Calculated effective electron mass and band gap for crystals of space group P4/mmm

Calculations with PBE, run in VASP 6.6.1, gave the effective electron mass and band gap of 8 crystals of space group P4/mmm, which are listed in the table. Before these calculations, the structures were relaxed with r2SCAN.

| crystal | electron mass (mₑ) | band gap (eV) |
|---|---|---|
| Zr3SiO8 | 0.3 | 0.6 |
| Ba2TiPbO6 | 0.3 | 0.8 |
| RbKNb2O6 | 0.4 | 1.5 |
| SrSn2PbO6 | 0.2 | 1.5 |
| BaSrTi2O6 | 0.6 | 1.8 |
| Ba2ZrTiO6 | 0.6 | 2.3 |
| Ba2HfTiO6 | 0.7 | 2.3 |
| Zr3HfO8 | 0.8 | 3.4 |

In this set, the effective electron mass was largest for Zr3HfO8, with 0.8 mₑ, and smallest for SrSn2PbO6, with 0.2 mₑ. A larger effective electron mass tended to go with a larger band gap in this set. Comparing Zr3SiO8 with SrSn2PbO6 went against the tendency: the effective electron mass of Zr3SiO8 was larger (0.3 mₑ against 0.2 mₑ), yet its band gap was smaller (0.6 eV against 1.5 eV).

Band gaps calculated with PBE are usually smaller than measured ones. Whether all of these crystals can be made was not settled by these calculations. Some of them exist only on paper.